Computed lattice parameter a, density and effective hole mass of crystals with the half-Heusler structure

Using VASP with r2SCAN, we computed the lattice parameter a, density and effective hole mass of 10 crystals with the half-Heusler structure. The results are listed in the table.

```
crystal   a (Å)  density (g/cm³)  hole mass (mₑ)
BaMgGe   7.3513            3.917            0.62
CsRbO    6.9840            4.570            2.69
CeSeO    6.2903            6.274            1.24
NbRhGe   5.9408            8.504            0.43
NbFeSb   5.9233            8.646            0.92
TiIrAs   5.9051           10.161            0.40
HfPdGe   6.0907           10.511            0.40
NbRuBi   6.2768           10.823            0.64
HfRuTe   6.2552           11.050            0.30
HfCoBi   6.1438           12.786            0.36
```

Of all the crystals in the table, HfCoBi had the highest density (12.786 g/cm³), and BaMgGe had the lowest density (3.917 g/cm³). Crystals with a larger effective hole mass tended to have a lower density. This did not hold for CeSeO and BaMgGe. The effective hole mass of CeSeO was larger, 1.24 mₑ against 0.62 mₑ, yet its density was higher, 6.274 g/cm³ against 3.917 g/cm³. NbRuBi and NbRhGe likewise went against the tendency. In our results NbRuBi showed the larger effective hole mass (0.64 mₑ versus 0.43 mₑ) together with a higher density (10.823 g/cm³ versus 8.504 g/cm³).